## Minimum direct gaps for crystals that contain germanium, as calculated

Calculations with LDA+U in Quantum ESPRESSO give the minimum direct gaps for the 6 crystals that contain germanium in the table below. Before these calculations, the structures were relaxed with a different method, r2SCAN. Note the difference in origin: the mean atomic mass follows from the formula, while the other values were calculated.

```
crystal            minimum direct gap (eV)  mean atomic mass (u)
HfSiGeO6 (P2)                        4.470                    42
GeO2 (rutile)                        1.661                    35
ZrSiGeO6 (P2)                        4.550                    32
MnGeO3 (R-3)                         2.370                    35
Y4HfGe3O14 (R-3m)                    3.695                    44
ZnGeO3 (R-3)                         2.834                    37
```

Of all the crystals in the table, ZrSiGeO6 has the largest minimum direct gap, 4.550 eV, and GeO2 the smallest, 1.661 eV. We find no clear connection between the minimum direct gap and the mean atomic mass of these crystals.